## A table of crystals that contain indium and their elastic constant C12, density and elastic constant C11

The table lists 14 crystals that contain indium. For each one it gives the elastic constant C12, density and elastic constant C11. All values were calculated with PET-OMat-S in UPET 0.3.1.

| crystal | structure | C12 (GPa) | density (g/cm³) | C11 (GPa) |
|---|---|---|---|---|
| AlIn4P2N3 | R3m | 68 | 5.28 | 119.7 |
| InCoCu2 | P4mm | 122 | 9.07 | 128.1 |
| Hf3InN4 | Pm-3m | 114 | 12.14 | 434.4 |
| InPdSi | I4mm | 75 | 7.55 | 73.2 |
| GaInN2 | P4/mmm | 51 | 7.60 | 338.9 |
| ScAl2InN4 | R3m | 136 | 5.41 | 405.0 |
| AlInPt5 | P4/mmm | 152 | 15.89 | 222.6 |
| In3Ni6Cu2Ag | P-6m2 | 97 | 8.06 | 172.9 |
| Ga3In4P7 | R3m | 40 | 4.37 | 116.2 |
| In8Co2AgAu | P422 | 67 | 8.91 | 92.2 |
| In3Co3Ni2Pd4 | P3m1 | 136 | 9.92 | 198.3 |
| GaIn2SbP2 | P3m1 | 31 | 4.85 | 77.5 |
| InCu2Ag | P-3m1 | 70 | 8.76 | 97.5 |
| AlIn6As3P4 | R3m | 36 | 4.69 | 100.9 |

At the top for density stands AlInPt5, with 15.89 g/cm³. At the bottom stands Ga3In4P7, with 4.37 g/cm³. Crystals with a higher elastic constant C12 mostly have a higher density as well. The rule is not strict, though.

ScAl2InN4 and In8Co2AgAu go against the trend. The elastic constant C12 is 136 GPa for ScAl2InN4 and 67 GPa for In8Co2AgAu. But the density is 5.41 g/cm³ for ScAl2InN4 and 8.91 g/cm³ for In8Co2AgAu, so it is lower for ScAl2InN4. Group the crystals by whether they contain phosphorus. The 4 that do have a mean density of 4.80 g/cm³. The others have 9.33 g/cm³.